We consider 7 crystals of space group I4mm. Their band gap, mean nearest-neighbour distance and density were calculated with VASP 6.6.1 at the revTPSS level and are listed below. The mean atomic mass is included for reference. It is derived from the formula, not from the calculations.

| crystal | band gap (eV) | mean atomic mass (u) | mean nearest-neighbour distance (Å) | density (g/cm³) |
|---|---|---|---|---|
| BaPtSi3 | 0.000 | 83 | 2.63 | 7.2 |
| W2MoSi3Ge3 | 0.000 | 85 | 2.61 | 10.0 |
| BaZr2PbO6 | 3.408 | 62 | 2.19 | 7.0 |
| BaSn2PbO6 | 1.225 | 68 | 2.19 | 8.0 |
| BaTi2PbO6 | 1.907 | 54 | 2.09 | 7.1 |
| HfWO5 | 1.591 | 63 | 1.88 | 5.4 |
| WSnO5 | 2.184 | 55 | 1.87 | 4.8 |

For the 3 crystals that contain lead, the band gap averages 2.180 eV, against 0.944 eV for the other crystals. A tendency can be seen in the table: a larger band gap mostly comes with a lower mean atomic mass. An exception is BaZr2PbO6. Its band gap of 3.408 eV exceeds the 1.907 eV of BaTi2PbO6, but its mean atomic mass, 62 u, is higher than that of BaTi2PbO6, 54 u.